Films with (10-10) faces: density of states near the Fermi level and surface energy

This table covers 11 films with (10-10) faces. Its columns give the density of states near the Fermi level and surface energy, computed with PBEsol using FLEUR.

```
crystal         crystal structure    film  DOS within 0.2 eV of the Fermi level (states/eV per atom)  surface energy (J/m²)
HfSi(10-10)             NiAs type  15.9 Å                                                       0.27                    1.5
VP(10-10)               NiAs type  10.7 Å                                                       0.87                    1.9
Ru(10-10)                     hcp   9.3 Å                                                       1.22                    3.4
In3Ni2(10-10)               P-3m1   7.5 Å                                                       0.49                    1.4
Sc(10-10)                     hcp  11.4 Å                                                       1.89                    1.3
NbN(10-10)              NiAs type  10.2 Å                                                       0.50                    2.6
MoC(10-10)              NiAs type  10.0 Å                                                       0.39                    2.5
Nb2C(10-10)             CdI2 type  13.5 Å                                                       0.66                    3.4
NbMoAs2(10-10)              P-3m1  14.4 Å                                                       0.53                    1.6
AuSn(10-10)             NiAs type  11.3 Å                                                       0.49                    0.7
ZrHf(10-10)                  R-3m   4.5 Å                                                       1.69                    1.8
```

For these crystals, the density of states near the Fermi level and the surface energy show no clear link. Sc(10-10) has the highest density of states near the Fermi level here, 1.89 states/eV per atom. HfSi(10-10) has the lowest, 0.27 states/eV per atom.